With PBE0@PBE in GPAW, the band gaps were calculated for 14 crystals that contain sulfur. The table collects the results. All structures were first relaxed with r2SCAN, and these relaxed structures were used here. No calculation is needed for the mean atomic mass, which follows from the formula alone.

\begin{tabular}{lrr}
\hline
crystal & mean atomic mass (u) & band gap (eV) \\
\hline
Ge2SeS3 (C2) & 53 & 3.978 \\
HfSnS4 (Imma) & 71 & 1.841 \\
Zn3BeS4 (P3m1) & 42 & 4.563 \\
Cd4TeSeS2 (P1) & 90 & 1.996 \\
Cd4SeS3 (P3m1) & 78 & 2.352 \\
Lu2BeP2S (P-6m2) & 75 & 2.366 \\
Cd2HgS3 (P3m1) & 87 & 1.975 \\
MgCd4HgS6 (Cm) & 72 & 2.716 \\
CdS (zinc blende) & 72 & 2.744 \\
Mg5Hg3SeS7 (P3m1) & 64 & 2.201 \\
Cd2HgSeS2 (Imm2) & 95 & 1.819 \\
In4TeSe2S (Cm) & 97 & 1.349 \\
Cd4SeS3 (P-43m) & 78 & 2.542 \\
Ga2HgS4 (I-4) & 67 & 3.294 \\
\hline
\end{tabular}

- Of all entries, Zn3BeS4 has the largest band gap (4.563 eV) and In4TeSe2S the smallest (1.349 eV).
- Across the table, a lower mean atomic mass is mostly found in crystals whose band gap is larger.
- Against this tendency, Cd4SeS3 (P-43m) has a larger band gap than HfSnS4 (2.542 eV against 1.841 eV) but a higher mean atomic mass (78 u against 71 u).
- With a band gap of 2.716 eV against 2.201 eV for Mg5Hg3SeS7, MgCd4HgS6 has the larger band gap of the two. Here too the tendency fails, since the mean atomic mass of MgCd4HgS6 (72 u) is higher than that of Mg5Hg3SeS7 (64 u).
- For HfSnS4 the band gap is 1.841 eV, for Cd2HgSeS2 it is 1.819 eV, almost the same. The mean atomic mass differs clearly, with 71 u for HfSnS4 and 95 u for Cd2HgSeS2.